The numbers below are calculated, not measured. They give Young's modulus and minimum optical phonon frequency for 9 crystals that contain indium, from SevenNet-0 runs in SevenNet 0.13.0.

| crystal | structure | Young's modulus (GPa) | min. optical phonon at Γ (cm⁻¹) |
|---|---|---|---|
| ScAlIn2O6 | R3 | 184 | 134 |
| ScAlIn2O6 | P-6m2 | 168 | 78 |
| Mg3In2GeO8 | Cm | 138 | 86 |
| MgZnIn4O8 | F-43m | 129 | 71 |
| InFe2Co4Pb | R-3m | 100 | 48 |
| ScInCu2O4 | P2/m | 89 | 35 |
| In2Co3Bi2 | C2/m | 81 | 71 |
| In2Ni3Ag | I4mm | 57 | 57 |
| InNi2Sb | Pmn2_1 | 50 | 50 |

Minimum optical phonon frequency and Young's modulus tend to go together. Where the minimum optical phonon frequency is higher, the Young's modulus is usually higher too. InFe2Co4Pb and In2Co3Bi2 are a counterexample. With 71 cm⁻¹ against 48 cm⁻¹, In2Co3Bi2 has the higher minimum optical phonon frequency. But its Young's modulus is lower: 81 GPa, against 100 GPa for InFe2Co4Pb. Of all these crystals, ScAlIn2O6 (R3) has the highest Young's modulus and InNi2Sb the lowest. The values are 184 GPa and 50 GPa. Of these crystals, 5 contain oxygen. Their mean Young's modulus is 142 GPa, against 72 GPa for the rest.